This table covers 9 crystals of space group P4/mmm that contain oxygen. Its columns give the volume per atom, density and formation energy, computed with SevenNet-l3i5 using SevenNet. One column is different. The mean atomic mass comes from the formula, not from the calculations.

```
crystal    mean atomic mass (u)  volume per atom (Å³)  density (g/cm³)  formation energy (eV/atom)
Ca2TaAlO6                 38.41                 11.87             5.37                       -2.99
ZrNbO4                    41.35                 11.10             6.19                       -2.74
Ba2ZrSnO6                 58.06                 15.02             6.42                       -2.73
CaTi2PbO6                 43.90                 12.11             6.02                       -2.69
K3Ta2NbO9                 47.74                 13.18             6.01                       -2.59
KZr2BiO6                  52.65                 14.55             6.01                       -2.46
Ba2GeSnO6                 56.20                 13.71             6.81                       -2.13
Sc2SnPbO6                 51.18                 14.66             5.80                       -1.24
RuSnPb2O6                 73.02                 13.37             9.07                       -1.10
```

Put the formation energy next to the mean atomic mass. Where the formation energy is higher, the mean atomic mass is mostly higher as well. Not every pair follows this. For Sc2SnPbO6, the formation energy is -1.24 eV/atom, above the -2.73 eV/atom of Ba2ZrSnO6. But the mean atomic mass of Sc2SnPbO6 is 51.18 u, which is lower than the 58.06 u of Ba2ZrSnO6.